## Table of band gap, formation energy, effective electron mass and lattice parameter a for crystals of space group P-43m that contain bismuth

This table gives band gap, formation energy, effective electron mass and lattice parameter a for 7 crystals of space group P-43m that contain bismuth. Calculations done in VASP at the r2SCAN level.

| crystal | band gap (eV) | formation energy (eV/atom) | electron mass (mₑ) | a (Å) |
|---|---|---|---|---|
| Y2Mg3Bi4 | 1.2 | −0.49 | 0.42 | 6.9415 |
| Ta4Fe4Bi3Sb | 1.1 | 0.15 | 0.38 | 6.0091 |
| Ta4Fe4BiSb3 | 1.0 | −0.08 | 0.36 | 5.9472 |
| V4Fe4Bi3Sb | 0.6 | 0.22 | 0.64 | 5.8585 |
| V4Fe4BiSb3 | 0.6 | 0.00 | 0.60 | 5.7881 |
| V4Fe4BiAs3 | 0.5 | −0.16 | 0.61 | 5.5765 |
| V4Fe4Bi3As | 0.5 | 0.19 | 0.69 | 5.7903 |

For effective electron mass, V4Fe4Bi3As is at the top with 0.69 mₑ and Ta4Fe4BiSb3 at the bottom with 0.36 mₑ. Where the band gap is larger, the effective electron mass is mostly smaller. Not all pairs follow. For Y2Mg3Bi4, band gap is 1.2 eV and effective electron mass is 0.42 mₑ. For Ta4Fe4BiSb3, band gap is 1.0 eV and effective electron mass is 0.36 mₑ. So the larger band gap comes with the larger effective electron mass here. Mean effective electron mass for the 4 crystals that contain vanadium: 0.64 mₑ. For the rest: 0.39 mₑ.